## Computed band gap and electron affinity for films with (100) faces

The table lists the calculated band gap and electron affinity of 6 films with (100) faces, obtained with optB88-vdW in CP2K 2026.2. Structural relaxation was carried out beforehand with PBE.

<table>
<tr><th>crystal</th><th>crystal structure</th><th>film</th><th>band gap (eV)</th><th>electron affinity (eV)</th></tr>
<tr><td>Na6PbO5(100)</td><td>I4mm</td><td>11.7 Å</td><td>0.2</td><td>3.684</td></tr>
<tr><td>Sr2ZnCdP2F2(100)</td><td>–</td><td>8 Å, Cd at the surface</td><td>0.4</td><td>3.302</td></tr>
<tr><td>SrZnPF(100)</td><td>–</td><td>8 Å, Zn at the surface</td><td>1.2</td><td>2.872</td></tr>
<tr><td>Cd4PbSe5(100)</td><td>Imm2</td><td>8.9 Å</td><td>1.2</td><td>4.068</td></tr>
<tr><td>ZnAg2SiSe4(100)</td><td>I-4</td><td>9.0 Å</td><td>1.3</td><td>4.413</td></tr>
<tr><td>Cd2SnF6(100)</td><td>I4/mmm</td><td>4.0 Å</td><td>1.9</td><td>4.474</td></tr>
</table>

Where the band gap is larger, the electron affinity is mostly larger as well. Against this tendency, SrZnPF(100) has a larger band gap than Na6PbO5(100) (1.2 eV and 0.2 eV) and still a smaller electron affinity (2.872 eV and 3.684 eV).